Results for crystals of four elements: band gaps

The table below lists the band gaps of 8 crystals of four elements, which I calculated with r2SCAN in GPAW 26.7.0. The geometries came from an earlier relaxation with PBEsol. The mean atomic mass did not need a calculation and simply followed from the chemical formula.

```json
[
  {"crystal": "GaIn2BiSb2", "structure": "Imm2", "mean atomic mass (u)": 125, "band gap (eV)": 0.00},
  {"crystal": "Co4Ru2WMo", "structure": "Amm2", "mean atomic mass (u)": 90, "band gap (eV)": 0.00},
  {"crystal": "NiCuTeSe", "structure": "R3m", "mean atomic mass (u)": 82, "band gap (eV)": 0.00},
  {"crystal": "Al3BAs2P2", "structure": "Pmm2", "mean atomic mass (u)": 38, "band gap (eV)": 0.91},
  {"crystal": "Rb2Ca2SbAs", "structure": "P4mm", "mean atomic mass (u)": 75, "band gap (eV)": 2.05},
  {"crystal": "Sc2BiIO4", "structure": "P4/mmm", "mean atomic mass (u)": 61, "band gap (eV)": 2.43},
  {"crystal": "HfTiPb2O6", "structure": "R3m", "mean atomic mass (u)": 74, "band gap (eV)": 2.91},
  {"crystal": "Cs2MgZnF6", "structure": "Fm-3m", "mean atomic mass (u)": 47, "band gap (eV)": 6.45}
]
```

There was a general tendency for a larger band gap to go with a lower mean atomic mass. One exception was HfTiPb2O6: its band gap was larger than that of Al3BAs2P2 (2.91 eV against 0.91 eV), yet its mean atomic mass was higher (74 u against 38 u).